Results for point defects in crystals that contain germanium: maximum atomic spin moment and maximum gap near the Fermi level

The following table holds calculated values of the maximum atomic spin moment and maximum gap near the Fermi level for 7 point defects in crystals that contain germanium. The calculations were done with r2SCAN in VASP 6.6.1. Structural relaxation had been carried out beforehand with PBE.

<table>
<tr><th>crystal</th><th>crystal structure</th><th>defect</th><th>max. spin moment of an atom (μB)</th><th>max. gap near the Fermi level (eV)</th></tr>
<tr><td>SiGeSe2S2</td><td>C2</td><td>Br-doped, cell of 36 atoms</td><td>0.243</td><td>0.7</td></tr>
<tr><td>BaHgGeSe4</td><td>Ama2</td><td>B-doped, cell of 28 atoms</td><td>0.284</td><td>1.1</td></tr>
<tr><td>Si3Ge3N8</td><td>Pm</td><td>Si vacancy (site 1 of 3), cell of 27 atoms</td><td>0.420</td><td>2.1</td></tr>
<tr><td>Si2GeN4</td><td>P2_1/m</td><td>6.25% C</td><td>0.388</td><td>2.2</td></tr>
<tr><td>Si5GeN8</td><td>I-4</td><td>In-doped, cell of 28 atoms</td><td>0.092</td><td>3.0</td></tr>
<tr><td>ZrHfGe2O8</td><td>I-4</td><td>Ge vacancy (site 2 of 2), cell of 23 atoms</td><td>0.668</td><td>3.1</td></tr>
<tr><td>SiGeO4</td><td>Cc</td><td>16.7% Al</td><td>0.284</td><td>4.4</td></tr>
</table>

The maximum gap near the Fermi level is largest for SiGeO4 with 16.7% Al (4.4 eV) and smallest for Br-doped SiGeSe2S2 (0.7 eV). Within this table, the maximum gap near the Fermi level gives no clear indication of the maximum atomic spin moment.